**Calculated mean nearest-neighbour distance, maximum zone-centre phonon frequency without LO shift, shear modulus and minimum optical phonon frequency of crystals of four elements**

The table below lists mean nearest-neighbour distance, maximum zone-centre phonon frequency without LO shift, shear modulus and minimum optical phonon frequency for 11 crystals of four elements, all calculated with GFN1-xTB in tblite.

| crystal | structure | mean nearest-neighbour distance (Å) | max. phonon at Γ, no LO shift (cm⁻¹) | shear modulus (GPa) | min. optical phonon at Γ (cm⁻¹) |
|---|---|---|---|---|---|
| B4SbAs2P | P-42m | 2.04 | 747.91 | 114.2 | 137.57 |
| InB5As3N3 | Cm | 1.68 | 1265.26 | 55.5 | 87.01 |
| ZnPb3Te3Se | P4/mmm | 3.00 | 167.59 | 37.7 | -60.95 |
| Al5GaP5N | Cm | 2.28 | 428.48 | 37.4 | 81.60 |
| AlGa2As2P | I-4m2 | 2.43 | 352.24 | 31.8 | 60.92 |
| AlGa3SbP3 | R3m | 2.44 | 364.61 | 31.3 | 66.47 |
| NbW3SeS7 | Pm | 2.42 | 429.81 | 30.0 | 19.45 |
| Ga4SbAsP2 | P-42m | 2.49 | 287.22 | 29.7 | 59.04 |
| NbWMo2Se8 | Pmm2 | 2.54 | 297.12 | 25.6 | 15.77 |
| Al4SbAsP2 | P-42m | 2.41 | 391.98 | 23.7 | 51.26 |
| In6SbAs3P2 | Cm | 2.61 | 336.30 | 15.8 | -28.06 |

Crystals with a larger mean nearest-neighbour distance tend to have a lower minimum optical phonon frequency. Against the trend, AlGa3SbP3 combines a larger mean nearest-neighbour distance than Al4SbAsP2 (2.44 Å versus 2.41 Å) with a higher minimum optical phonon frequency (66.47 cm⁻¹ versus 51.26 cm⁻¹). In this set the minimum optical phonon frequency is highest for B4SbAs2P (137.57 cm⁻¹) and lowest for ZnPb3Te3Se (-60.95 cm⁻¹). Averaged over the 3 crystals that contain selenium, the minimum optical phonon frequency is -8.58 cm⁻¹, against 64.48 cm⁻¹ for the rest. Negative entries in this table of phonon frequencies stand for imaginary frequencies, and an imaginary frequency means the structure is not stable as given.